We calculated work function and mean nearest-neighbour distance for 18 sheets that contain sulfur with PBEsol. VASP was used for all runs. The results are listed below.

```
crystal       work function (eV)  mean nearest-neighbour distance (Å)
Hf2TeSeS2                  4.908                                 2.60
Cr3CoS4Br4                 5.819                                 2.34
Ta3Se4S2                   4.832                                 2.51
Ti2Sn2Se7S                 5.765                                 2.53
HfSn3Te6S2                 5.184                                 2.74
ReWSn2S8                   5.637                                 2.42
Ta3SnS8                    5.223                                 2.47
WMoTe2S2                   4.837                                 2.50
Cu2SO                      5.178                                 2.12
TiSnSe2S2                  5.934                                 2.49
Ta4Se5S3                   5.590                                 2.50
Re3Se2S4                   4.227                                 2.40
ZrHf2PbTe4S4               5.542                                 2.65
Re2MoS6                    4.255                                 2.39
ReMoSe3S                   4.283                                 2.45
Ti3SeS5                    5.652                                 2.40
Ta3Te4S2                   4.479                                 2.59
Cu4S3O                     5.028                                 2.11
```

For TiSnSe2S2 the work function is 5.934 eV, the largest value here. For Re3Se2S4 it is 4.227 eV, the smallest value. The work function does not follow the mean nearest-neighbour distance in any clear way in these data. The 3 crystals that contain molybdenum have a mean work function of 4.458 eV. The others have a mean of 5.267 eV.